Below are the estimated Vickers hardness and density of 9 crystals that contain germanium. None of these numbers are measured. They come from PBE calculations done in CP2K 2026.2.

| crystal | structure | estimated Vickers hardness (GPa) | density (g/cm³) |
|---|---|---|---|
| GeSn2C | P3m1 | 5.2 | 5.8 |
| Ge3C | P6_3mc | 7.6 | 5.3 |
| GeSn | wurtzite | 4.4 | 5.3 |
| SiGe2 | C2/m | 7.7 | 4.2 |
| Si3Ge5 | P-43m | 8.1 | 4.1 |
| Si6Ge5Sn | P31m | 7.9 | 3.9 |
| Si2GeSn | Fmm2 | 4.9 | 3.9 |
| SiGe | R-3m | 8.4 | 3.8 |
| Si4GeC | P3m1 | 10.3 | 3.1 |

The estimated Vickers hardness is highest for Si4GeC, with 10.3 GPa, and lowest for GeSn, with 4.4 GPa. The density and the estimated Vickers hardness broadly run in opposite directions here. A higher density usually means a lower estimated Vickers hardness, though not in every case. The trend does not hold everywhere. SiGe2 has a higher density than Si2GeSn (4.2 g/cm³ vs. 3.9 g/cm³), and still its estimated Vickers hardness (7.7 GPa) is higher than that of Si2GeSn (4.9 GPa). The 4 crystals that contain tin have a mean estimated Vickers hardness of 5.6 GPa, while the rest average 8.4 GPa. As is usual for PBE, the volumes here are probably slightly too large and the densities slightly too low.